## Computed ionisation energy, electron affinity and minimum direct gap across films with (100) faces

Here we compare ionisation energy, electron affinity and minimum direct gap for 10 films with (100) faces. The values come from calculations with PBE, run in GPAW 26.7.0. The geometry was not relaxed here. That step used PBEsol beforehand.

| crystal | crystal structure | film | ionisation energy (eV) | electron affinity (eV) | minimum direct gap (eV) |
|---|---|---|---|---|---|
| ZrSe2(100) | Pca2_1 | 13.3 Å | 4.06 | 3.252 | 0.98 |
| Al5As4P(100) | I-4 | 17.8 Å | 4.80 | 4.378 | 0.67 |
| ZrO2(100) | P4_2/nmc | 9.0 Å | 5.10 | 2.060 | 3.08 |
| Al2InAsP2(100) | Imm2 | 8.0 Å | 5.33 | 4.000 | 1.62 |
| Hg3SeS2(100) | I-4m2 | 8.4 Å | 5.39 | 4.691 | 0.70 |
| Ta2O5(100) | Pmmn | 9.6 Å | 6.10 | 3.986 | 2.23 |
| GaNO4(100) | I-4 | 6.8 Å | 6.80 | 4.300 | 2.53 |
| HfO2(100) | – | 8 Å, O at the surface | 7.13 | 3.031 | 4.11 |
| AlGaO3(100) | C2/m | 5.9 Å | 7.15 | 3.917 | 3.26 |
| HfTiO4(100) | C2 | 4.8 Å | 7.95 | 4.042 | 3.95 |

Minimum direct gap spans from 0.67 eV for Al5As4P(100) to 4.11 eV for HfO2(100). So HfO2(100) has the largest minimum direct gap and Al5As4P(100) the smallest minimum direct gap. Minimum direct gap and ionisation energy tend to move together. Where the minimum direct gap is larger, the ionisation energy is mostly higher. ZrO2(100) goes against this. Its minimum direct gap is larger than that of Hg3SeS2(100), 3.08 eV against 0.70 eV. Yet its ionisation energy is lower: 5.10 eV against 5.39 eV.